The table lists the work function and density of states near the Fermi level of 7 films with (11-20) faces that contain nitrogen. All values were calculated with PBEsol in CP2K. Before these calculations, all structures had been relaxed with PBE.

| crystal | crystal structure | film | work function (eV) | DOS within 0.2 eV of the Fermi level (states/eV per atom) |
|---|---|---|---|---|
| TaWN2(11-20) | P-6m2 | 5.8 Å | 4.566 | 0.593 |
| TaW2MoN4(11-20) | P3m1 | 4.3 Å | 4.308 | 0.584 |
| NbN(11-20) | WC type | 8.9 Å | 4.127 | 0.562 |
| Mo2N(11-20) | R-3m | 4.4 Å | 4.059 | 0.770 |
| WMoN2(11-20) | P3m1 | 4.4 Å | 3.832 | 0.478 |
| Hf4C3N(11-20) | R-3m | 8.2 Å | 3.683 | 0.285 |
| HfTiCN(11-20) | R3m | 7.9 Å | 3.393 | 0.283 |

The largest work function belongs to TaWN2(11-20) (4.566 eV). The smallest work function belongs to HfTiCN(11-20) (3.393 eV). Sorting by density of states near the Fermi level roughly sorts by work function too. Crystals with a higher density of states near the Fermi level mostly have a larger work function. Compare Mo2N(11-20) and TaW2MoN4(11-20). Mo2N(11-20) has the higher density of states near the Fermi level, 0.770 states/eV per atom against 0.584 states/eV per atom. But its work function is smaller, 4.059 eV against 4.308 eV.